Computed formation energy, bulk modulus and volume per atom of crystals that contain yttrium

For 17 crystals that contain yttrium, the formation energy, bulk modulus and volume per atom were computed with UPET 0.3.1 using PET-OMat-S. The values are collected in the table below. Strictly speaking, the mean atomic mass is not an outcome of the calculations but a consequence of the composition given by the formula.

```
crystal,formation energy (eV/atom),bulk modulus (GPa),mean atomic mass (u),volume per atom (Å³)
YSc6N7 (R-3m),-1.9188,187,32.6,12.0
YSc7N8 (C2/m),-1.9241,186,32.2,11.9
Y2Sc4AlN7 (R3m),-1.7256,183,34.5,12.0
YSc2AlN4 (C2/m),-1.5889,183,32.7,11.7
YScInN3 (C2/m),-1.1259,159,48.5,13.2
HoY3N4 (Pm-3m),-1.7933,156,61.0,14.7
YPt2 (cubic Laves),-1.1070,155,159.7,18.9
Y3In4N7 (C2/m),-0.6307,151,58.9,13.8
YNiIr (Pma2),-0.6608,151,113.3,16.7
Y2InN3 (C2/m),-1.1058,146,55.8,14.2
YAlN2 (P3m1),-1.2959,131,36.0,14.4
YZr2Al3Ni3 (Ima2),-0.6397,114,58.7,16.7
YAlPt (P-62m),-1.1380,106,103.7,19.9
YCo2Au2As2 (Pm),-0.3169,99,107.2,17.2
CeYZn2Cu2P4 (Pc),-0.7739,84,61.1,18.2
TbYAl8 (Imm2),-0.3485,75,46.4,19.1
Y3BePS4 (P-43m),-1.5561,71,48.3,22.7
```

A higher bulk modulus generally goes along with a smaller volume per atom in this table. Counter to this trend, the bulk modulus of YPt2 (155 GPa) is higher than that of YAlN2 (131 GPa), and yet the volume per atom of YPt2 (18.9 Å³) is larger than that of YAlN2 (14.4 Å³). The bulk modulus ranges from 71 GPa for Y3BePS4 to 187 GPa for YSc6N7. Taken together, the 5 crystals that contain scandium reach a mean bulk modulus of 180 GPa. For the remaining crystals the mean is 120 GPa.